The table lists the minimum optical phonon frequency, Young's modulus and maximum zone-centre phonon frequency without LO shift of 16 crystals of space group P4/mmm, calculated with PBE in CP2K.

```
crystal    min. optical phonon at Γ (cm⁻¹)  Young's modulus (GPa)  max. phonon at Γ, no LO shift (cm⁻¹)
ScAlN2                               142.0                 401.25                                630.72
AlTlSeS                             -204.6                  42.27                                195.14
AgAu                                  91.9                  82.83                                150.03
TaCo2Ru                              134.5                 331.01                                233.83
LaPt2Sn                              -31.4                  66.24                                139.56
Tl2ICl                               -33.6                  16.99                                 67.49
HfNbC2                               187.5                 492.26                                608.95
TaCo2Ir                              122.8                 389.58                                235.90
Al2CuRu                              149.0                 210.52                                397.03
CdPtS2                                51.8                  99.02                                276.95
LaSc2S4Br                             14.7                  41.99                                299.65
BaPbO2                              -213.0                 101.31                                274.22
Al2CuIr                               98.6                 189.24                                379.47
Ge4Se3S                             -127.0                 107.18                                187.03
ZrZn2In                               18.9                 139.55                                212.01
CaZrSeO2                            -188.0                 144.16                                414.65
```

HfNbC2 has the highest Young's modulus in the table at 492.26 GPa, while Tl2ICl has the lowest at 16.99 GPa. A higher Young's modulus mostly goes with a higher minimum optical phonon frequency. The trend does not hold for BaPbO2 and LaSc2S4Br. Although the Young's modulus of BaPbO2 is higher (101.31 GPa versus 41.99 GPa), its minimum optical phonon frequency, -213.0 cm⁻¹, is lower than that of LaSc2S4Br, 14.7 cm⁻¹. The Young's modulus of AlTlSeS, 42.27 GPa, is close to that of LaSc2S4Br, 41.99 GPa. Their minimum optical phonon frequencies, -204.6 cm⁻¹ and 14.7 cm⁻¹, are not.

Where the tabulated phonon frequency is negative, it stands for an imaginary frequency. This signals that the structure cannot remain stable in this form.